**Point defects in crystals that contain hafnium: calculated defect formation energy, outward shift of the neighbours, gap between filled and empty levels and maximum shift of a host atom**

For 10 point defects in crystals that contain hafnium, the defect formation energy, outward shift of the neighbours, gap between filled and empty levels and maximum shift of a host atom given below were computed with VASP at the PBEsol level.

\begin{tabular}{lrrrrrr}
\hline
crystal & crystal structure & defect & defect formation energy (eV) & mean outward shift of neighbours (Å) & gap between filled and empty levels (eV) & max. shift of a host atom (Å) \\
\hline
Ba2HfTiO6 & Amm2 & O vacancy (next to 1 Ti), cell of 29 atoms & 5.698 & 0.322 & 0.0 & 0.3 \\
ZrHf3O8 & I-42m & Zr-on-Hf antisite (site 2 of 2), cell of 24 atoms & 0.304 & 0.016 & 4.3 & 0.0 \\
ZrHf2TiO8 & Cmmm & Ti-on-Hf antisite, cell of 24 atoms & 1.613 & -0.076 & 2.3 & 0.1 \\
Zr3HfO8 & I-42m & Zr vacancy (site 1 of 2), cell of 23 atoms & 16.878 & 0.222 & 0.0 & 0.3 \\
ZrHfO4 & I4\_1/a & Zr-on-Hf antisite, cell of 24 atoms & 0.297 & 0.017 & 4.2 & 0.0 \\
HfZnCu2S4 & I-4 & Cu-on-Hf antisite, cell of 32 atoms & 3.929 & -0.142 & 0.0 & 0.2 \\
HfSiC2 & P3m1 & Si-on-Hf antisite (site 2 of 3), cell of 36 atoms & 0.431 & -0.196 & 0.9 & 0.3 \\
HfSiO4 & Cmmm & Si-on-Hf antisite, cell of 24 atoms & 2.997 & -0.175 & 2.2 & 0.2 \\
Hf3N4 & I-43d & N vacancy, cell of 27 atoms & 3.452 & 0.004 & 0.0 & 0.1 \\
HfC & zinc blende & C vacancy, cell of 31 atoms & 1.010 & -0.022 & 0.0 & 0.0 \\
\hline
\end{tabular}

Of all entries, the Zr vacancy in Zr3HfO8 shows the highest defect formation energy, 16.878 eV, whereas the defect formation energy of the Zr-on-Hf antisite in ZrHfO4, 0.297 eV, is the lowest. Crystals with a higher defect formation energy tend to have a smaller gap between filled and empty levels. This tendency is not without exceptions. Although the Ti-on-Hf antisite in ZrHf2TiO8 has the higher defect formation energy (1.613 eV against 0.431 eV for the Si-on-Hf antisite in HfSiC2), its gap between filled and empty levels of 2.3 eV is larger than that of the Si-on-Hf antisite in HfSiC2, 0.9 eV. The defects considered are neutral. Their energies are given for atoms exchanged with the pure elements.